The following data cover 15 crystals of space group P4/mmm. For each, the table gives the density, volume per atom and elastic constant C12, calculated with LDA in GPAW 26.7.0.

```
crystal	density (g/cm³)	volume per atom (Å³)	C12 (GPa)
Hg2Pd	13.443	20.9	34.8
Hg2Ir	16.061	20.5	43.2
NbMo3	10.239	15.4	227.9
VAl	4.778	13.5	34.5
VIr	15.346	13.2	131.3
TaPbNO2	11.202	12.9	121.8
Al2CuRh	7.170	12.8	139.6
NiCu2Hg	12.609	12.7	161.3
Ga2NiRu	10.042	12.4	179.8
CaTaNO2	7.177	12.4	89.1
NbCo2Rh	10.675	12.2	223.2
Al2CoCu	6.254	11.7	133.0
CoRuSi2	7.980	11.2	213.9
TaNbC2	11.524	10.7	263.4
HfTiN2	10.293	10.3	254.9
```

The highest elastic constant C12 in the table belongs to TaNbC2 (263.4 GPa). The lowest elastic constant C12 belongs to VAl (34.5 GPa). Broadly, the volume per atom moves against the elastic constant C12: a higher elastic constant C12 mostly goes with a smaller volume per atom.

Compare NbMo3 with CaTaNO2: the elastic constant C12 of NbMo3 is higher (227.9 GPa against 89.1 GPa), while its volume per atom is larger (15.4 Å³ against 12.4 Å³). This runs against the tendency. For the 3 crystals that contain niobium, the mean elastic constant C12 comes to 238.2 GPa. The remaining crystals give a mean of 128.1 GPa. With LDA, calculated volumes tend to be slightly too small, and the densities correspondingly slightly too high.